# Crystals of two elements: minimum direct gaps

The 8 crystals of two elements in the table are listed with their minimum direct gaps. These were obtained from calculations with rVV10 in Quantum ESPRESSO. The crystal structures had been relaxed with r2SCAN beforehand. The mean atomic mass requires no calculation beyond the formula.

| crystal | mean atomic mass (u) | minimum direct gap (eV) |
|---|---|---|
| SiO2 (P3_221) | 20.0 | 5.9 |
| KN3 (R-3m) | 20.3 | 4.1 |
| LiN3 (R-3m) | 12.2 | 4.1 |
| YCl3 (P6_3/m) | 48.8 | 3.9 |
| CaSe (rock salt) | 59.5 | 2.9 |
| ZnS (P6_3mc) | 48.7 | 2.0 |
| GaP (wurtzite) | 50.3 | 1.3 |
| In3Ru (P4_2/mnm) | 111.4 | 0.6 |

Crystals with a larger minimum direct gap mostly have a lower mean atomic mass. SiO2 and LiN3 run against this tendency. SiO2 has the larger minimum direct gap, 5.9 eV against 4.1 eV, but its mean atomic mass, 20.0 u, is higher than the 12.2 u of LiN3. The largest minimum direct gap belongs to SiO2 (5.9 eV), the smallest minimum direct gap to In3Ru (0.6 eV).